Single layers that contain phosphorus compared by mean nearest-neighbour distance and ionisation energy

Below are mean nearest-neighbour distance and ionisation energy for 7 single layers that contain phosphorus. All values come from PBE+D3(BJ) calculations run in Quantum ESPRESSO.

| crystal | mean nearest-neighbour distance (Å) | ionisation energy (eV) |
|---|---|---|
| P | 2.2207 | 4.91 |
| Al2PCl | 2.2521 | 6.06 |
| AlB3P2N2 | 1.6148 | 5.32 |
| BP | 1.8498 | 5.11 |
| InCuP2Se6 | 2.3138 | 4.99 |
| Zn2PCl | 2.3359 | 4.19 |
| In2PBr | 2.6681 | 5.55 |

In2PBr and AlB3P2N2 mark the two ends of the range in mean nearest-neighbour distance, with 2.6681 Å and 1.6148 Å. Ionisation energy and mean nearest-neighbour distance do not appear to be linked in any clear way here.